Computed values for crystals that contain oxygen: mean nearest-neighbour distance, band gap and density

The table summarizes r2SCAN results from VASP 6.6.1 for the mean nearest-neighbour distance, band gap and density of 15 crystals that contain oxygen.

| crystal | structure | mean nearest-neighbour distance (Å) | band gap (eV) | density (g/cm³) |
|---|---|---|---|---|
| TiSi3O8 | Fmm2 | 1.63 | 4.725 | 1.87 |
| TaNb3O10 | Pm | 1.85 | 3.091 | 4.27 |
| NaNbO3 | P4/mbm | 2.08 | 2.098 | 4.59 |
| VO2 | P2_1/c | 1.91 | 0.000 | 5.01 |
| W2MoO9 | P4/mmm | 1.90 | 0.180 | 6.11 |
| LaSeO | Cmce | 2.40 | 0.917 | 6.18 |
| Sr3HfNb2O9 | Cmmm | 2.19 | 0.000 | 6.37 |
| AlTlO2 | Fd-3m | 2.13 | 2.635 | 6.84 |
| ZrHfNbVO8 | I-4 | 1.96 | 0.843 | 6.97 |
| Ba2ScTaO6 | Pmm2 | 2.16 | 1.739 | 7.02 |
| BaSrTa2O6 | P4/mmm | 2.19 | 0.000 | 8.43 |
| Ag3Bi2SbO6 | P-3m1 | 2.43 | 0.000 | 8.77 |
| Mo2Pb3O7 | I4/mmm | 2.14 | 0.000 | 9.27 |
| PbO | P4_2/mmc | 2.39 | 0.000 | 9.40 |
| Hf3NbO8 | P-4m2 | 2.05 | 0.000 | 9.65 |

In this set the density and the band gap pull in opposite directions: where the density is higher, the band gap is mostly smaller. Ba2ScTaO6 does not fit this tendency: its density is higher than that of VO2 (7.02 g/cm³ against 5.01 g/cm³), yet its band gap is larger (1.739 eV against 0.000 eV).